The following table summarizes calculated formation energy, elastic constant C13, shear modulus and minimum direct gap for 11 crystals of three elements. The calculations employed r2SCAN as implemented in VASP.

| crystal | structure | formation energy (eV/atom) | C13 (GPa) | shear modulus (GPa) | minimum direct gap (eV) |
|---|---|---|---|---|---|
| Mg3ZnO4 | P4/mmm | -2.671 | 113.1 | 119 | 4.40 |
| Hf2SN2 | P-3m1 | -2.064 | 103.0 | 90 | 2.32 |
| MgCdO2 | P4/mmm | -1.986 | 108.2 | 76 | 2.72 |
| CaTeO4 | I4_1/a | -1.964 | 45.0 | 41 | 2.93 |
| SrCd2As2 | P-3m1 | -0.785 | 28.9 | 32 | 0.66 |
| Cd6Se5S | R3 | -0.758 | 38.6 | 15 | 1.15 |
| Al3AsP2 | I-4m2 | -0.703 | 63.5 | 50 | 2.22 |
| CuInS2 | P-4m2 | -0.647 | 61.9 | 28 | 0.35 |
| K4CdAs2 | R-3m | -0.553 | 7.5 | 8 | 1.06 |
| K4CdP2 | R-3m | -0.466 | 8.3 | 9 | 1.26 |
| Si2GeSn | P-4m2 | 0.122 | 47.2 | 50 | 0.48 |

Crystals with a higher shear modulus tend to have a higher elastic constant C13. This tendency is not without exceptions. Although CaTeO4 has the higher shear modulus (41 GPa against 28 GPa for CuInS2), its elastic constant C13 of 45.0 GPa is lower than that of CuInS2, 61.9 GPa.